For 6 crystals of space group Pc, the refractive index, transverse speed of sound and shear modulus given below were calculated with PBEsol using VASP 6.6.1.

<table>
<tr><th>crystal</th><th>long-wavelength refractive index</th><th>transverse speed of sound (km/s)</th><th>shear modulus (GPa)</th></tr>
<tr><td>SnSiO4</td><td>1.640</td><td>2.04</td><td>14.0</td></tr>
<tr><td>Mg2SiGeN4</td><td>2.160</td><td>4.96</td><td>93.7</td></tr>
<tr><td>LuTaO4</td><td>2.216</td><td>2.69</td><td>69.9</td></tr>
<tr><td>ZrGeO4</td><td>2.228</td><td>3.81</td><td>86.8</td></tr>
<tr><td>ScTaO4</td><td>2.371</td><td>3.63</td><td>98.2</td></tr>
<tr><td>TaSbO4</td><td>2.522</td><td>2.60</td><td>52.3</td></tr>
</table>

On the whole, the shear modulus increases with the transverse speed of sound, though the trend admits exceptions. Mg2SiGeN4 has a higher transverse speed of sound than ScTaO4 (4.96 km/s against 3.63 km/s), yet its shear modulus is lower, at 93.7 GPa against 98.2 GPa.